**Formation energy, volume per atom and net spin moment per atom of crystals that contain copper**

Here we compare 16 crystals that contain copper. For each, the table gives the formation energy, volume per atom and net spin moment per atom. These were calculated with PBE, using VASP.

```
crystal	structure	formation energy (eV/atom)	volume per atom (Å³)	net moment per atom (μB)
MnCu2Rh2	P4/mmm	0.041	13.18	0.00
SrMn4Cu4As4	I4/m	-0.206	16.96	0.00
Mn2Cu19Rh7	P4/mmm	0.015	12.76	0.00
TaCrCu6	P2_1/m	0.179	13.17	0.00
ScNi2Cu4	Pnma	-0.151	13.24	0.00
ZnCdCu2O4	Pm	-0.758	13.11	0.06
Mg2ZnCuO4	P4mm	-1.782	9.77	0.10
MgCd2CuO4	Amm2	-1.225	14.09	0.13
MgZn3Cu2O6	R3	-1.264	12.23	0.17
Cu2SeSO8	Amm2	-0.780	12.22	0.17
CoCu4Au5	Imma	0.035	14.98	0.18
AlCoNiCu	F-43m	-0.180	11.73	0.26
Cu2SiO4	I4_1/amd	-1.416	11.55	0.27
CaMn4Cu3O12	Im-3	-1.523	9.53	0.45
Nb6Zn16Fe6Cu	Fm-3m	0.045	14.53	0.45
Zr6Fe8Cu15	Fm-3m	-0.014	14.14	0.61
```

For these crystals, the formation energy and the net spin moment per atom appear unrelated.